This file covers 15 crystals of space group R3m. Their shear modulus and elastic constant C44 are results of calculations with PBE in VASP 6.6.1, not measured values.

```
crystal,shear modulus (GPa),C44 (GPa)
Mg4TeSe3,15,13
Zn3Cd2Te3Se2,18,15
ZnHgTeS,19,17
Ga2In3Sb4As,20,20
ZnCdSeS,21,19
Zn2TeS,26,22
GaAlSb2,29,25
ZnBe3Te3S,38,34
AlInP2,38,33
Al4GaAs5,40,35
GaAlAs2,40,35
GaAlP2,49,43
Ti2AlNi2P,78,75
WSiC2,115,83
Ta3C2,135,110
```

The shear modulus and the elastic constant C44 broadly increase together: where the shear modulus is higher, the elastic constant C44 is usually higher. The tendency does not hold for ZnCdSeS and Ga2In3Sb4As. Although the shear modulus of ZnCdSeS is higher (21 GPa compared with 20 GPa), its elastic constant C44, 19 GPa, is lower than that of Ga2In3Sb4As, 20 GPa. Within the table, the elastic constant C44 is highest for Ta3C2, at 110 GPa, and lowest for Mg4TeSe3, at 13 GPa.